Values of maximum shift of a host atom and outward shift of the neighbours for point defects in crystals that contain niobium

For 10 point defects in crystals that contain niobium, the table gives the maximum shift of a host atom and outward shift of the neighbours as calculated with PET-OMat-S in UPET.

```
crystal      crystal structure                                             defect  max. shift of a host atom (Å)  mean outward shift of neighbours (Å)
TiNb                      Cmmm                       Nb vacancy, cell of 31 atoms                          0.202                                 -0.16
ZrNbN2                   P-6m2                Nb-on-Zr antisite, cell of 36 atoms                          0.033                                 -0.03
Ti4TaNb2Al9               Pmmm  Al-on-Ti antisite (site 2 of 4), cell of 32 atoms                          0.102                                 -0.01
TaNbCo6                  P-6m2         Co vacancy (site 1 of 2), cell of 23 atoms                          0.077                                 -0.01
Nb2VCN2                 I4/mmm                       Nb vacancy, cell of 29 atoms                          0.150                                  0.01
HfTi2NbN4                 P3m1                       Nb vacancy, cell of 31 atoms                          0.097                                  0.06
ZrNbCN                     R3m                       Nb vacancy, cell of 27 atoms                          0.123                                  0.08
NbReSi                   P-62m  Re-on-Si antisite (6-fold site), cell of 27 atoms                          0.231                                  0.16
NbS2                         –                Nb vacancy, sheet, cell of 35 atoms                          0.209                                  0.20
NbSi3C4                    R3m         Si vacancy (site 1 of 3), cell of 31 atoms                          0.256                                  0.22
```

A larger outward shift of the neighbours mostly goes with a larger maximum shift of a host atom. An exception is the Nb vacancy in HfTi2NbN4: its outward shift of the neighbours is larger than that of the Nb vacancy in TiNb (0.06 Å against -0.16 Å), yet its maximum shift of a host atom is smaller (0.097 Å against 0.202 Å). Among the crystals, 4 contain nitrogen. Their mean maximum shift of a host atom is 0.101 Å, that of the others 0.179 Å.